# Computed band gaps of crystals of three elements

This table collects calculated band gaps for 18 crystals of three elements. The calculations used HSE06@PBE and were carried out in GPAW. Geometries come from a prior relaxation with r2SCAN+D3(BJ). Unlike the other columns, the mean atomic mass follows from the formula alone.

| crystal | structure | mean atomic mass (u) | band gap (eV) |
|---|---|---|---|
| SrPbF4 | P4/nmm | 61.80 | 5.25 |
| SbSI | Pnma | 93.57 | 2.30 |
| Ga2SeS | R3m | 62.62 | 2.07 |
| PtSn2S6 | C2/m | 69.43 | 1.97 |
| Hf2PtS6 | C2/m | 82.71 | 1.85 |
| Sn2SeS3 | Pm | 68.76 | 1.73 |
| Al2TeSe | P6_3mc | 65.13 | 1.55 |
| ZrSn3S8 | P2/m | 58.65 | 1.50 |
| Sb4Se3S3 | Pmc2_1 | 82.01 | 1.44 |
| W4Se5S3 | Pm | 102.20 | 1.37 |
| W2Se3S | Pmm2 | 106.11 | 1.34 |
| ZrHf4Se10 | C2/m | 106.33 | 1.22 |
| In4Se3S | Pm | 91.03 | 1.15 |
| MoTeSe | R3m | 100.84 | 1.10 |
| CdSnO2 | P4mm | 65.78 | 1.01 |
| Ga4PN3 | P-6m2 | 43.99 | 0.95 |
| ZnSn5O6 | Pmm2 | 62.91 | 0.52 |
| AuPF4 | Cmmm | 50.66 | 0.00 |

The largest and smallest values of band gap are found for SrPbF4 (5.25 eV) and AuPF4 (0.00 eV) respectively. Knowing the band gap of a crystal here says little about its mean atomic mass.